# Films that contain manganese: maximum atomic spin moment, work function and density of states near the Fermi level

The table lists maximum atomic spin moment, work function and density of states near the Fermi level for 18 films that contain manganese. All values were calculated with LDA in VASP. Geometry: relaxed with PBEsol before the calculations shown here.

```
crystal             crystal structure                     film  max. spin moment of an atom (μB)  work function (eV)  DOS within 0.2 eV of the Fermi level (states/eV per atom)
TaMn2Al(110)                  Heusler                    4.2 Å                              1.66               4.722                                                        0.9
CaMnSi(100)                    P4/nmm                    7.8 Å                              2.30               3.412                                                        0.8
CsMnP(100)                     P4/nmm                    9.5 Å                              2.38               2.442                                                        0.8
MgMnGe(100)                    P4/nmm                    9.6 Å                              2.47               4.449                                                        0.7
BaMn2Sb2(101)                  I4/mmm                    8.4 Å                              2.49               3.387                                                        0.8
MnSi(001)                       P2_13                    9.0 Å                              2.53               4.561                                                        0.7
Th5Mn4Pd6Si10(100)                  –  10 Å, Mn at the surface                              2.54               4.204                                                        0.8
MnSn2(101)                     I4/mcm                    4.1 Å                              2.60               4.508                                                        0.7
MnGe(001)                       P2_13                    9.4 Å                              2.71               4.553                                                        0.8
Mn2FeSn(100)                     Ama2                    4.2 Å                              3.06               4.771                                                        1.3
MnCoSi(100)                      Pnma                    8.4 Å                              3.22               4.357                                                        0.9
MnPdGe(10-10)                       –  10 Å, Pd at the surface                              3.36               4.828                                                        0.5
Mn2FeNi(110)                     P4mm                    3.5 Å                              3.40               4.770                                                        1.4
MnFeTe2(10-10)                  P-3m1                    3.5 Å                              3.48               4.768                                                        1.4
MnSe(10-10)                 NiAs type                    6.5 Å                              3.54               4.977                                                        0.8
MnFeNi2(100)                    I-4m2                    3.5 Å                              3.71               4.561                                                        1.4
MnRh2Sn(110)                  Heusler                    8.8 Å                              3.77               4.873                                                        0.6
MnPd(110)                   CsCl type                   17.4 Å                              3.92               4.846                                                        0.6
```

The largest maximum atomic spin moment in the table belongs to MnPd(110). The smallest belongs to TaMn2Al(110). Compare work function and maximum atomic spin moment. In most cases, the crystal with the larger work function also has the larger maximum atomic spin moment. Compare TaMn2Al(110) with Th5Mn4Pd6Si10(100). TaMn2Al(110) has the larger work function: 4.722 eV against 4.204 eV. Its maximum atomic spin moment is smaller, though: 1.66 μB against 2.54 μB. Consider the 4 crystals that contain iron. On average their maximum atomic spin moment is 3.41 μB. The remaining crystals average 2.82 μB.